Computed values of substitution energy and change in volume per atom for zinc-doped crystals that contain oxygen

The following values of substitution energy and change in volume per atom were computed for 7 zinc-doped crystals that contain oxygen. All calculations were performed with PET-OMat-S in UPET 0.3.1.

```
crystal    crystal structure                      defect  substitution energy (eV)  change in volume (%)
LiNbO3                   R-3  Zn-doped, cell of 40 atoms                     1.783                -1.173
Ba2In2O5                Ima2  Zn-doped, cell of 36 atoms                     1.710                -0.874
In2Si2O7                C2/m  Zn-doped, cell of 33 atoms                     2.060                -0.717
GaInO3              P6_3/mmc  Zn-doped, cell of 30 atoms                     2.321                 0.959
TiO2                I4_1/amd  Zn-doped, cell of 30 atoms                     8.582                 1.398
AlGaAg2O4              P-3m1  Zn-doped, cell of 32 atoms                     4.917                 1.676
Ba2TaAlO6             P4/mmm  Zn-doped, cell of 40 atoms                     4.045                 2.397
```

The change in volume per atom ranges from -1.173 % for Zn-doped LiNbO3 to 2.397 % for Zn-doped Ba2TaAlO6. As a rule, though not without exceptions, the substitution energy is higher for those crystals whose change in volume per atom is larger.

An exception to this is found in Zn-doped Ba2TaAlO6 and Zn-doped TiO2. The change in volume per atom of Zn-doped Ba2TaAlO6 is larger (2.397 % against 1.398 %), yet its substitution energy is lower, at 4.045 eV compared with 8.582 eV. The 3 crystals that contain indium have a mean change in volume per atom of -0.211 %, whereas the mean for the others is 1.075 %.

All defects are taken as neutral. Their energies refer to atoms exchanged with the pure elements.